For 7 hydrogen interstitials, the defect formation energy and maximum gap near the Fermi level given below were obtained from PBEsol calculations performed in Quantum ESPRESSO 7.5.

| crystal | crystal structure | defect | defect formation energy (eV) | max. gap near the Fermi level (eV) |
|---|---|---|---|---|
| K2NbSbO6 | Pmm2 | H interstitial, cell of 31 atoms | 0.108 | 0.554 |
| InBiO3 | R32 | H interstitial, cell of 31 atoms | 1.078 | 1.554 |
| Na3VO4 | I-42m | H interstitial, +2.4% biaxial strain in the (001) plane, cell of 33 atoms | 1.202 | 3.137 |
| Al3GaInP5 | R3m | H interstitial, cell of 31 atoms | 1.536 | 0.603 |
| RbLiSe | P4/nmm | H interstitial, cell of 25 atoms | 1.991 | 1.906 |
| Al2S3 | R-3c | H interstitial, cell of 41 atoms | 2.017 | 1.981 |
| SiO2 | P4_12_12 | H interstitial, cell of 25 atoms | 2.401 | 3.297 |

Across the table, maximum gap near the Fermi level and defect formation energy tend to increase together: crystals with a larger maximum gap near the Fermi level mostly have a higher defect formation energy. The H interstitial in Na3VO4 and the H interstitial in RbLiSe run counter to this trend. The maximum gap near the Fermi level is 3.137 eV for the H interstitial in Na3VO4 and 1.906 eV for the H interstitial in RbLiSe, whereas the defect formation energy is 1.202 eV and 1.991 eV, so that the defect formation energy of the H interstitial in Na3VO4 is lower despite its larger maximum gap near the Fermi level. The 4 crystals that contain oxygen have a mean defect formation energy of 1.197 eV, the others one of 1.848 eV. All defects are taken as neutral. Their energies are given for atoms exchanged with the pure elements.